### Crystals that contain boron: mean nearest-neighbour distance, effective electron mass, density and band gap

The table below lists the mean nearest-neighbour distance, effective electron mass, density and band gap of 8 crystals that contain boron, as calculated with PBE in VASP. Measured band gaps are usually larger than those calculated with PBE.

```
crystal     structure  mean nearest-neighbour distance (Å)  electron mass (mₑ)  density (g/cm³)  band gap (eV)
LiBF4            Cmcm                                1.509               0.711              2.3            8.4
SiPbB2O6          R-3                                1.549               1.447              5.5            4.4
AlBAs2            R3m                                2.199               0.116              4.2            0.4
GePbB2O6          R-3                                1.561               0.560              5.8            3.6
Ba2CdB6O12        R-3                                1.545               0.586              4.0            4.3
SnPbB2O6          R-3                                1.578               0.508              5.9            3.1
Al4InBN6         P3m1                                1.839               0.426              4.1            1.3
PbBIF4          F-43m                                1.960               1.238              5.6            2.5
```

A larger band gap tends to go with a larger effective electron mass in this table. An exception is found in GePbB2O6 and PbBIF4: GePbB2O6 has the larger band gap of the two (3.6 eV against 2.5 eV), yet its effective electron mass is smaller than that of PbBIF4 (0.560 mₑ against 1.238 mₑ). Along SiPbB2O6 1.447 mₑ, GePbB2O6 0.560 mₑ, SnPbB2O6 0.508 mₑ, where only one element moves down its group, each step is accompanied by a fall in the effective electron mass.